For 8 crystals that contain oxygen, the mean nearest-neighbour distance and density given here were obtained from calculations with PET-OMat-S+D3(BJ), performed in UPET. Unlike the other quantities, the mean atomic mass is determined by the formula alone and was not calculated.

| crystal | structure | mean atomic mass (u) | mean nearest-neighbour distance (Å) | density (g/cm³) |
|---|---|---|---|---|
| ZrHfSi2O8 | I-4m2 | 37.8 | 1.72 | 5.8 |
| AlBiO3 | cubic perovskite | 56.8 | 2.04 | 8.9 |
| WGeO5 | I4mm | 48.1 | 1.82 | 4.8 |
| WSnO5 | I4mm | 54.6 | 1.88 | 4.8 |
| ZnSn5O6 | Pmm2 | 62.9 | 2.15 | 6.1 |
| Sc2O3 | R3m | 27.6 | 2.05 | 3.7 |
| LiCrO2 | C2/m | 22.7 | 2.04 | 4.2 |
| Rb2HgO2 | I4/mmm | 80.7 | 2.30 | 5.4 |

In general, the mean atomic mass tends to be higher where the density is higher. One deviation concerns ZrHfSi2O8 and WSnO5. The density is higher for ZrHfSi2O8, at 5.8 g/cm³ against 4.8 g/cm³, but the mean atomic mass of ZrHfSi2O8, 37.8 u, is lower than that of WSnO5, 54.6 u.

That WSnO5 is less dense than ZrHfSi2O8 while having the heavier atoms is explained by the space they occupy: 19.0 Å³ per atom in WSnO5 and 10.9 Å³ in ZrHfSi2O8. Density depends only on mean atomic mass and volume per atom, and here the volume prevails. Among the crystals in the table, AlBiO3 has the highest density, at 8.9 g/cm³, and Sc2O3 has the lowest density, at 3.7 g/cm³.